The band gap, ionisation energy and electron affinity of the 9 films that contain oxygen in the following table are calculated values, obtained with PBE+D3 as implemented in CP2K 2026.2. Before these calculations, all structures were relaxed with PBEsol.

```
crystal            crystal structure                     film  band gap (eV)  ionisation energy (eV)  electron affinity (eV)
Li2GeO3(100)                  Cmc2_1                   14.4 Å            3.8                     6.3                    2.58
LiAlO2(001)                 P4_12_12                    4.7 Å            3.5                     6.2                    2.63
CdSO4(100)                    Pmn2_1                    6.5 Å            3.1                     7.7                    4.59
LaGaO3(001)                     Pnma                   11.0 Å            2.5                     6.1                    3.59
Mg5Zn2O7(100)                   C2/m                    9.4 Å            2.0                     4.6                    2.54
MgZn3O4(11-20)                  P3m1                    4.9 Å            1.9                     5.9                    3.96
Si6Sb2N4O3(010)                    –   8 Å, Sb at the surface            1.4                     4.0                    2.67
AlInCdO4(11-20)                  R3m                    8.3 Å            1.3                     5.9                    4.68
CaMg3Zn2O6(10-10)                  –  10 Å, Ca at the surface            0.6                     2.9                    2.33
```

The ionisation energy ranges from 2.9 eV for CaMg3Zn2O6(10-10) up to 7.7 eV for CdSO4(100). In general, a larger band gap goes along with a higher ionisation energy in this set. Mg5Zn2O7(100) and AlInCdO4(11-20) go against this: Mg5Zn2O7(100) has the larger band gap of the two (2.0 eV against 1.3 eV), yet its ionisation energy is lower (4.6 eV against 5.9 eV).